### Calculated electron affinity, ionisation energy and band gap for sheets that contain germanium

In this example, GPAW and SCAN were used to calculate the electron affinity, ionisation energy and band gap for 6 sheets that contain germanium, and the results are collected in the table below. The structures used here were relaxed beforehand with a different method, PBE.

\begin{tabular}{lrrr}
\hline
crystal & electron affinity (eV) & ionisation energy (eV) & band gap (eV) \\
\hline
GeTe & 3.5 & 4.4 & 0.896 \\
Ge4Te3S & 3.5 & 4.5 & 0.917 \\
Ge2TeS & 3.4 & 4.5 & 1.062 \\
Ge4TeS3 & 3.3 & 4.6 & 1.303 \\
GeS & 3.3 & 5.4 & 2.028 \\
GeSnI4 & 4.0 & 6.1 & 2.101 \\
\hline
\end{tabular}

Next, look at band gap against electron affinity. Here the values do not follow any clear pattern.